The table below lists the elastic constant C11 and lattice parameter a of 8 crystals of the Cu3Au type, calculated with LDA in SIESTA. Unlike the other columns, the mean atomic mass is not calculated but is determined by the formula alone.

| crystal | mean atomic mass (u) | C11 (GPa) | a (Å) |
|---|---|---|---|
| PdIr3 | 170.77 | 508.6 | 3.8176 |
| AgAu3 | 174.69 | 191.7 | 4.0502 |
| Au3Sn | 177.41 | 168.2 | 4.1738 |
| MgAu3 | 153.80 | 166.7 | 4.0521 |
| ScSi3 | 32.30 | 150.9 | 3.8971 |
| Zn3Sb | 79.47 | 82.2 | 4.0764 |
| Mg3P | 25.97 | 71.4 | 4.1896 |
| Mg3Bi | 70.47 | 63.8 | 4.5228 |

Crystals with a higher elastic constant C11 tend to have a higher mean atomic mass as well, although the relation is not strict. PdIr3 departs from this tendency: its elastic constant C11 is higher than that of Au3Sn (508.6 GPa against 168.2 GPa), yet its mean atomic mass is lower (170.77 u against 177.41 u). The elastic constant C11 ranges from 63.8 GPa for Mg3Bi to 508.6 GPa for PdIr3.